This section reports the band gaps of 8 crystals that contain oxygen. The values were computed at the B3LYP level using VASP 6.6.1. Before these calculations, all structures were relaxed with PBEsol. Mean atomic masses are taken from the formula of each crystal.

```
crystal    structure  mean atomic mass (u)  band gap (eV)
SiO2        I4_1/amd                    20            8.3
YScTaNbO8         P2                    45            5.5
La2ScGaO6      Fm-3m                    49            5.0
SnO2        P4_2/mnm                    50            3.1
Ti2SnPbO6     P4/mmm                    52            2.7
La2LuYO6        P3m1                    64            5.5
ZrTiPb2O6       Imm2                    65            4.1
Ba3PbO         Pm-3m                   127            0.5
```

Where the mean atomic mass is higher, the band gap is mostly smaller. La2LuYO6 and SnO2 run against this tendency. La2LuYO6 has the higher mean atomic mass (64 u against 50 u), yet its band gap is larger (5.5 eV against 3.1 eV). The tendency is broken once more by ZrTiPb2O6 in comparison with Ti2SnPbO6. Of the two, ZrTiPb2O6 shows the higher mean atomic mass, 65 u as opposed to 52 u. Its band gap of 4.1 eV is larger than that of Ti2SnPbO6, which is 2.7 eV. The mean band gap is 2.4 eV for the 3 crystals that contain lead. It is 5.5 eV for all other crystals in the table.

Such calculations do not establish that the crystals can be made. Some of them have been described only on paper.